## Computed mean nearest-neighbour distance and surface energy for films with (001) faces

This memo reports the mean nearest-neighbour distance and surface energy of 10 films with (001) faces. All values were calculated with MACE-MPA-0+D3(BJ) using MACE 0.3.16.

```
crystal,crystal structure,film,mean nearest-neighbour distance (Å),surface energy (J/m²)
Cd2P3I(001),C2/c,11.1 Å,2.4811,0.74
LiMgN(001),Pnma,5.0 Å,1.9886,2.22
HfSO(001),P2_13,8.4 Å,2.1633,1.80
ZrPtSi(001),Pnma,11.3 Å,2.5530,2.81
GeO2(001),P4_12_12,10.8 Å,1.7385,1.51
ZnSn2O5(001),Cmcm,10.3 Å,1.9971,1.68
HfO2(001),P4_2/mnm,8.0 Å,2.0066,2.36
CdSb(001),Pbca,17.1 Å,2.8080,0.52
SiGeO4(001),P2_1/c,9.3 Å,1.7429,2.01
Al4GeO8(001),C2/m,15.1 Å,1.7940,1.64
```

From these data, no systematic connection between mean nearest-neighbour distance and surface energy can be identified.